The table lists the maximum shift of a host atom, density of states near the Fermi level and defect formation energy of 7 point defects in crystals that contain cadmium, calculated with PBEsol in the unnamed code.

```
crystal,crystal structure,defect,max. shift of a host atom (Å),DOS within 0.4 eV of the Fermi level (states/eV per atom),defect formation energy (eV)
Sc6InCd,P-6m2,"Cd interstitial, cell of 25 atoms",1.533,1.24,1.9
TiCdNi,P-62m,"Ti vacancy, cell of 26 atoms",0.136,0.99,2.1
La2CdPd2,P4/mbm,"Cd-on-Pd antisite, cell of 30 atoms",0.155,0.68,1.3
MgCd3Se4,R-3m,"Cd vacancy (site 1 of 2), cell of 31 atoms",0.115,0.45,2.3
Sr2Cd5Pt5,Amm2,"Sr vacancy, cell of 35 atoms",0.731,0.39,2.7
Cd3Pd,Cu3Au type,"Cd vacancy, cell of 31 atoms",0.138,0.33,0.4
RbCd4As3,R-3m,"Cd vacancy (3-fold site), cell of 31 atoms",0.262,0.23,1.8
```

The defect formation energy of the Sr vacancy in Sr2Cd5Pt5, 2.7 eV, is the highest value in the table, and that of the Cd vacancy in Cd3Pd, 0.4 eV, is the lowest. In this table, the density of states near the Fermi level and the defect formation energy show no clear relation.

Each defect is neutral, and its energy is calculated for atoms exchanged with the pure elements.